The table below lists the Fermi velocity and density of states near the Fermi level of 10 crystals that contain carbon, which we calculate with optB88-vdW in SIESTA. We take the structures from an earlier relaxation with r2SCAN. The formula gives the mean atomic mass, so no calculation enters it.

| crystal | mean atomic mass (u) | mean Fermi velocity (×10⁵ m/s) | DOS within 0.2 eV of the Fermi level (states/eV per atom) |
|---|---|---|---|
| NbAlC (R3m) | 43.97 | 5.5 | 0.203 |
| ZrWC2 (P-6m2) | 74.77 | 4.9 | 0.178 |
| HfNbC (R3m) | 94.47 | 3.8 | 0.671 |
| ZrNbC (R3m) | 65.38 | 3.7 | 0.699 |
| TaNbC (P3m1) | 95.29 | 3.4 | 0.307 |
| TiNbC (R3m) | 50.93 | 3.2 | 0.767 |
| HfTaC (P3m1) | 123.82 | 3.0 | 0.929 |
| ZrTaC (P3m1) | 94.73 | 2.8 | 0.984 |
| TiTaC (P3m1) | 80.28 | 2.7 | 0.970 |
| TaVC (P3m1) | 81.30 | 2.6 | 0.383 |

In most cases, a higher Fermi velocity goes together with a lower density of states near the Fermi level. One departure is seen for TiNbC, whose Fermi velocity of 3.2 ×10⁵ m/s is higher than the 2.6 ×10⁵ m/s of TaVC, while its density of states near the Fermi level of 0.767 states/eV per atom is higher than the 0.383 states/eV per atom of TaVC. For the 5 crystals that contain tantalum, the mean Fermi velocity is 2.9 ×10⁵ m/s. For all others it is 4.2 ×10⁵ m/s.